For 8 crystals of three elements we compute the minimum optical phonon frequency, density, Young's modulus and formation energy with PET-MAD-S 1.6 in UPET. The table gives the values.

| crystal | structure | min. optical phonon at Γ (cm⁻¹) | density (g/cm³) | Young's modulus (GPa) | formation energy (eV/atom) |
|---|---|---|---|---|---|
| NbMo2N3 | P6_3/mmc | 89 | 8.8 | 453.56 | -0.727 |
| LiAlAg2 | Heusler | 104 | 6.7 | 95.98 | -0.217 |
| Cd3SbAs | Cmme | -47 | 6.3 | 33.82 | 0.020 |
| GaIn2Se3 | Immm | -29 | 6.2 | 58.39 | -0.493 |
| Ga2AsP | R3m | 71 | 4.7 | 110.23 | -0.471 |
| La2Se2S | P-6m2 | -67 | 4.5 | 28.02 | -2.093 |
| Cs3RbBr4 | Im-3m | 33 | 4.2 | 23.60 | -2.114 |
| Si10Ge5C | P1 | 88 | 3.5 | 142.77 | 0.104 |

Sorting by minimum optical phonon frequency, we find that the Young's modulus mostly rises along with it. A case that does not fit is the comparison of LiAlAg2 (minimum optical phonon frequency 104 cm⁻¹, Young's modulus 95.98 GPa) with Si10Ge5C (minimum optical phonon frequency 88 cm⁻¹, Young's modulus 142.77 GPa), where the higher minimum optical phonon frequency is accompanied by a lower Young's modulus.

The minimum optical phonon frequency is highest for LiAlAg2, at 104 cm⁻¹, and lowest for La2Se2S, at -67 cm⁻¹. NbMo2N3 and Si10Ge5C have nearly the same minimum optical phonon frequency (89 cm⁻¹ and 88 cm⁻¹), but clearly different values of the Young's modulus (453.56 GPa and 142.77 GPa). Each negative frequency in the table represents an imaginary phonon frequency. Its presence tells us that the structure, in this form, is not stable.